Below, the table shows the defect formation energy, outward shift of the neighbours and maximum shift of a host atom of 17 point defects in crystals that contain germanium, as we calculate them with PET-OMat-S in UPET 0.3.1.

```
crystal    crystal structure                                                                       defect  defect formation energy (eV)  mean outward shift of neighbours (Å)  max. shift of a host atom (Å)
MoSiGe                  I4mm                                          Ge-on-Si antisite, cell of 27 atoms                           0.5                                   0.0                          0.027
Si2Ge                   Imm2                           Ge-on-Si antisite (next to 4 Si), cell of 30 atoms                           0.0                                   0.0                          0.041
Si2GeC3                 P3m1                          C vacancy (next to 3 Ge and 1 Si), cell of 23 atoms                           2.0                                   0.0                          0.051
Si5GeN8                 R-3m                                   N vacancy (next to 4 Si), cell of 27 atoms                           4.2                                   0.0                          0.052
ZnGeP2                 I-42d                                          Zn-on-Ge antisite, cell of 32 atoms                           0.9                                   0.0                          0.062
Ni4Si3Ge                  Pm                                          Si-on-Ge antisite, cell of 32 atoms                          −0.4                                  −0.1                          0.077
Si14GeSn               P-42m                                   Si vacancy (site 5 of 5), cell of 31 atoms                           3.6                                  −0.1                          0.102
NiPdGe                P4/nmm                                                 Pd vacancy, cell of 23 atoms                           1.4                                   0.0                          0.110
Si3Ge3SnC               Pmm2                                          Ge-on-Sn antisite, cell of 32 atoms                          −0.5                                  −0.1                          0.140
Ge4Te3Se                  Pm                            Se-on-Te antisite (site 1 of 2), cell of 32 atoms                          −0.2                                  −0.1                          0.142
Mg2SiGeO6                 R3                                   Mg vacancy (site 2 of 2), cell of 39 atoms                           8.1                                   0.1                          0.144
SnGeSiC                  R3m                                          Sn-on-Si antisite, cell of 28 atoms                           1.3                                   0.2                          0.228
SiGe                    Imm2                                                 Si vacancy, cell of 31 atoms                           2.8                                  −0.2                          0.286
GeBi2Te4                   –                     Ge-on-Bi antisite (site 1 of 2), sheet, cell of 28 atoms                           0.1                                  −0.1                          0.302
SiGe3C4                   Cm                             Ge-on-C antisite (site 2 of 4), cell of 32 atoms                           3.6                                   0.2                          0.309
Si2GeC                    Cm  Si-on-C antisite, +2% biaxial strain in the (10-10) plane, cell of 32 atoms                          −0.9                                   0.3                          0.313
Ge3Sn                   P3m1                                   Ge vacancy (site 2 of 9), cell of 35 atoms                           2.1                                  −0.3                          0.468
```

Of all the crystals here, the Ge vacancy in Ge3Sn shows the largest maximum shift of a host atom, at 0.468 Å, while the Ge-on-Si antisite in MoSiGe shows the smallest maximum shift of a host atom, at 0.027 Å. The maximum shift of a host atom does not follow the defect formation energy in any clear way here.